Computed minimum direct gap, electron affinity and ionisation energy for films with (11-20) faces

Using CP2K with rev-vdW-DF2, we computed the minimum direct gap, electron affinity and ionisation energy of 6 films with (11-20) faces, and the table reports the results. Relaxation of the crystal structures had been carried out earlier, with r2SCAN.

\begin{tabular}{lrrrrr}
\hline
crystal & crystal structure & film & minimum direct gap (eV) & electron affinity (eV) & ionisation energy (eV) \\
\hline
Ga2In2AsN3(11-20) & R3m & 5.3 Å & 0.390 & 4.9 & 5.1 \\
Si3Ge2C(11-20) & P3m1 & 3.6 Å & 0.753 & 4.4 & 5.0 \\
In5As4P(11-20) & R3m & 8.6 Å & 0.858 & 4.2 & 5.1 \\
Ge3Sn2Te4Se(11-20) & R3m & 4.3 Å & 0.909 & 4.1 & 4.9 \\
Sc3AlN4(11-20) & R-3m & 6.2 Å & 1.440 & 2.8 & 3.9 \\
AlBN2(11-20) & R3m & 7.1 Å & 2.302 & 3.0 & 5.1 \\
\hline
\end{tabular}

In general, the electron affinity is smaller where the minimum direct gap is larger, with some exceptions. AlBN2(11-20) runs against this trend. Its minimum direct gap is larger than that of Sc3AlN4(11-20) (2.302 eV against 1.440 eV), yet its electron affinity is larger (3.0 eV against 2.8 eV). The largest minimum direct gap in the table belongs to AlBN2(11-20) (2.302 eV), and the smallest to Ga2In2AsN3(11-20) (0.390 eV).